We calculated the electron affinity and minimum direct gap of 9 films with (100) faces that contain selenium with PBE0@PBE as implemented in GPAW, and the values are collected in the table. All crystal structures had been relaxed with PBEsol before these calculations.

```
crystal	crystal structure	film	electron affinity (eV)	minimum direct gap (eV)
BaSeO3(100)	P2_1/m	8.9 Å	0.5	6.102
Zn3SeS2(100)	Imm2	3.9 Å	2.6	4.596
Zr3Se2O4(100)	–	8 Å, Se at the surface	3.5	4.064
Y3P3Se2O10(100)	–	10 Å, Se at the surface	1.8	3.726
MgZn2Te2Se(100)	Imm2	6.4 Å	3.0	3.506
ZnCd2SeS2(100)	I-4m2	8.1 Å	3.5	3.194
Pb5Te2Se3(100)	C2/m	6.4 Å	3.4	2.040
TeSe5(100)	C2	15.8 Å	4.7	1.656
Pb4TeSe2S(100)	C2/m	21.3 Å	4.1	1.634
```

- Among these crystals, the electron affinity reached its maximum of 4.7 eV for TeSe5(100) and its minimum of 0.5 eV for BaSeO3(100).
- On the whole, the minimum direct gap and the electron affinity moved in opposite directions: crystals whose minimum direct gap was larger mostly had a smaller electron affinity.
- For Zr3Se2O4(100) and MgZn2Te2Se(100), the relation was reversed: Zr3Se2O4(100) had the larger minimum direct gap (4.064 eV, compared with 3.506 eV), yet its electron affinity (3.5 eV) was larger than that of MgZn2Te2Se(100) (3.0 eV).
- Grouping the crystals showed that the 3 that contain oxygen had an average electron affinity of 1.9 eV, while the remaining ones had an average of 3.5 eV.